Here are calculated values for 10 films that contain gold, covering surface energy, work function and mean nearest-neighbour distance, obtained with LDA using GPAW 26.7.0.

| crystal | crystal structure | film | surface energy (J/m²) | work function (eV) | mean nearest-neighbour distance (Å) |
|---|---|---|---|---|---|
| Al3CoAu(11-20) | P3m1 | 4.1 Å | 1.7 | 4.796 | 2.4300 |
| AuSe(010) | C2/m | 5.6 Å | 1.0 | 5.122 | 2.4544 |
| InCoCuAu(110) | F-43m | 4.3 Å | 1.4 | 4.793 | 2.5484 |
| Al2Au(111) | antifluorite | 10.4 Å | 1.3 | 4.423 | 2.5573 |
| AgAu2Sn(11-20) | P-6m2 | 4.2 Å | 0.9 | 4.607 | 2.6703 |
| LuAuGe(11-20) | P6_3mc | 4.3 Å | 1.5 | 4.503 | 2.7116 |
| AlAu2(110) | I4/mmm | 4.7 Å | 1.0 | 5.130 | 2.7129 |
| AuSn(11-20) | NiAs type | 8.6 Å | 0.9 | 4.686 | 2.7747 |
| InAu3(100) | Pmmn | 7.0 Å | 1.0 | 5.145 | 2.8946 |
| AuSn2(001) | I4/mmm | 6.5 Å | 0.4 | 4.672 | 2.9395 |

The surface energy is highest for Al3CoAu(11-20), at 1.7 J/m², and lowest for AuSn2(001), at 0.4 J/m². Crystals with a higher surface energy tend to have a smaller mean nearest-neighbour distance, though the trend is not strict. This does not hold for LuAuGe(11-20) and AuSe(010): the surface energy of LuAuGe(11-20) is higher (1.5 J/m² compared with 1.0 J/m²), but its mean nearest-neighbour distance is larger, 2.7116 Å against 2.4544 Å. A further case that does not fit is InAu3(100) compared with AgAu2Sn(11-20): even with the higher surface energy of the two, 1.0 J/m² against 0.9 J/m², InAu3(100) shows a larger mean nearest-neighbour distance of 2.8946 Å, while AgAu2Sn(11-20) sits at 2.6703 Å. Averaged over the 3 entries that contain tin, the surface energy is 0.7 J/m², while the remaining crystals average 1.3 J/m².